## Computed density and volume per atom of selected crystals of two elements

Below are the density and volume per atom of 9 crystals of two elements. The values are results of AM05 calculations carried out with VASP 6.6.1. The column of mean atomic mass is derived from the formula of each crystal rather than calculated.

```
crystal             density (g/cm³)  volume per atom (Å³)  mean atomic mass (u)
TaN (NiAs type)                15.3                  10.6                  97.5
SrBi3 (Cu3Au type)              9.5                  31.2                 178.6
PbSe (rock salt)                8.3                  28.7                 143.1
RhO2 (fluorite)                 7.9                   9.5                  45.0
PbS (Cmcm)                      7.7                  25.8                 119.6
ZnS (P6_3mc)                    4.2                  19.4                  48.7
BN (zinc blende)                3.5                   5.8                  12.4
SiO2 (P6_422)                   2.4                  13.9                  20.0
SrMg2 (P6_3/mmc)                2.4                  31.9                  45.4
```

The largest volume per atom in the table is that of SrMg2, 31.9 Å³, and the smallest is that of BN, 5.8 Å³. Crystals with a higher mean atomic mass mostly also have a larger volume per atom. PbS has a higher mean atomic mass than SrMg2 (119.6 u against 45.4 u), but its volume per atom is smaller (25.8 Å³ against 31.9 Å³). RhO2 and SrMg2 differ little in mean atomic mass (45.0 u against 45.4 u) but clearly in volume per atom (9.5 Å³ against 31.9 Å³).